We start from 7 films that contain copper. For each of them the table gives the density of states near the Fermi level and maximum atomic spin moment, calculated at the PBE level with GPAW.

| crystal | crystal structure | film | DOS within 0.2 eV of the Fermi level (states/eV per atom) | max. spin moment of an atom (μB) |
|---|---|---|---|---|
| CoCu2(001) | – | 11 Å, Co at the surface | 0.899 | 1.88 |
| MnCuAs(010) | Pnma | 3.7 Å | 0.806 | 3.70 |
| CuRh2(101) | I4/mcm | 9.1 Å | 1.746 | 0.16 |
| Fe2CuAuSb2(001) | – | 8 Å, Sb at the surface | 1.046 | 2.70 |
| FeNiCu3(001) | – | 11 Å, Fe at the surface | 0.722 | 2.85 |
| MgTiCu2(110) | P4/mmm | 6.6 Å | 0.898 | 0.61 |
| Co9Cu(010) | Amm2 | 18.8 Å | 0.869 | 1.92 |

Of the crystals in the table, MnCuAs(010) has the largest maximum atomic spin moment, 3.70 μB, and CuRh2(101) has the smallest, 0.16 μB. Crystals with a larger maximum atomic spin moment mostly have a lower density of states near the Fermi level, although this is a tendency rather than a strict rule. Fe2CuAuSb2(001) and MgTiCu2(110) go against this. The maximum atomic spin moment is larger for Fe2CuAuSb2(001) (2.70 μB) than for MgTiCu2(110) (0.61 μB), whereas the density of states near the Fermi level of Fe2CuAuSb2(001), 1.046 states/eV per atom, is higher than that of MgTiCu2(110), 0.898 states/eV per atom.